## Gold-doped crystals: change in volume per atom, distance to the site's neighbours and density of states near the Fermi level

Table contents: change in volume per atom, distance to the site's neighbours and density of states near the Fermi level of 11 gold-doped crystals, from PBEsol calculations performed with the unnamed plane-wave code.

\begin{tabular}{lrrrrr}
\hline
crystal & crystal structure & defect & change in volume (\%) & mean distance to neighbours (Å) & DOS within 0.4 eV of the Fermi level (states/eV per atom) \\
\hline
Cd5HgO6 & C2/m & Au-doped, cell of 36 atoms & 1.7 & 2.274 & 0.1 \\
Al3Co & P4/mmm & Au-doped, cell of 32 atoms & 1.9 & 2.649 & 0.5 \\
Al6CoNiCu2 & P3m1 & Au-doped, cell of 30 atoms & 1.6 & 2.655 & 0.2 \\
CaPd5 & P6/mmm & Au-doped, cell of 36 atoms & 0.5 & 2.686 & 0.8 \\
TaPd3 & I4/mmm & Au-doped, cell of 36 atoms & 0.4 & 2.788 & 0.4 \\
PtMo3 & Pm-3n & Au-doped, cell of 32 atoms & 0.3 & 2.789 & 1.0 \\
AgPt3 & Cu3Au type & Au-doped, cell of 32 atoms & 0.4 & 2.806 & 0.9 \\
Pt2Si & P31m & Au-doped, cell of 27 atoms & 0.6 & 2.813 & 0.1 \\
Th8Cd3Cu & P422 & Au-doped, cell of 24 atoms & -0.9 & 2.818 & 1.2 \\
Ta6NbCu2Ru5 & Pm & Au-doped, cell of 28 atoms & 0.6 & 2.880 & 0.7 \\
HfRu & Cmmm & Au-doped, −2\% biaxial strain in the (110) plane, cell of 32 atoms & 0.7 & 2.975 & 0.4 \\
\hline
\end{tabular}

The data show a general trend of change in volume per atom falling with increasing density of states near the Fermi level. Au-doped Al3Co deviates from this trend: its density of states near the Fermi level (0.5 states/eV per atom) exceeds that of Au-doped Pt2Si (0.1 states/eV per atom), yet its change in volume per atom (1.9 %) is larger than that of Au-doped Pt2Si (0.6 %).